The table covers 10 single layers. For each one it lists the density of states near the Fermi level and work function, as calculated in VASP with r2SCAN. The structures used here had already been relaxed with another method, r2SCAN+D3(BJ).

\begin{tabular}{lrr}
\hline
crystal & DOS within 0.2 eV of the Fermi level (states/eV per atom) & work function (eV) \\
\hline
AgF2 & 0.79 & 7.26 \\
NbS2 & 0.93 & 6.21 \\
TiSnSe3S & 0.18 & 5.99 \\
Nb2PdS6 & 0.14 & 5.73 \\
NbSe2 & 0.91 & 5.70 \\
In2Te3 & 0.33 & 5.60 \\
TiSeS & 0.23 & 5.53 \\
TiTe2 & 0.41 & 4.92 \\
HfTe2 & 0.19 & 4.77 \\
PtTe & 0.51 & 4.72 \\
\hline
\end{tabular}

Sorting the table by density of states near the Fermi level does not put the work function in any recognisable order.